### Table of band gaps for crystals of space group P-4m2 that contain oxygen

The following 7 crystals of space group P-4m2 that contain oxygen are shown with band gaps. The calculations used MS2 and were run in VASP. The crystal structures used here were relaxed beforehand with LDA. Unlike the other values, the mean atomic mass follows directly from the formula.

| crystal | mean atomic mass (u) | band gap (eV) |
|---|---|---|
| ZrHfO4 | 55.6 | 4.59 |
| Hf3SnO8 | 65.2 | 3.12 |
| ZrSiO4 | 30.6 | 2.57 |
| Hf3TiO8 | 59.3 | 2.80 |
| ZrHf3O8 | 62.9 | 4.71 |
| ZrGeO4 | 38.0 | 1.45 |
| ZrNbO4 | 41.4 | 0.00 |

Crystals with a higher mean atomic mass mostly have a larger band gap too. Compare ZrNbO4 and ZrSiO4. The mean atomic mass is higher for ZrNbO4 (41.4 u) than for ZrSiO4 (30.6 u). The band gap is smaller for ZrNbO4 (0.00 eV) than for ZrSiO4 (2.57 eV). At 4.71 eV, the band gap of ZrHf3O8 is the largest here. The band gap of ZrNbO4, 0.00 eV, is the smallest. The table can be split by whether the crystals contain hafnium. The 4 that do have a mean band gap of 3.80 eV. The others have a mean of 1.34 eV.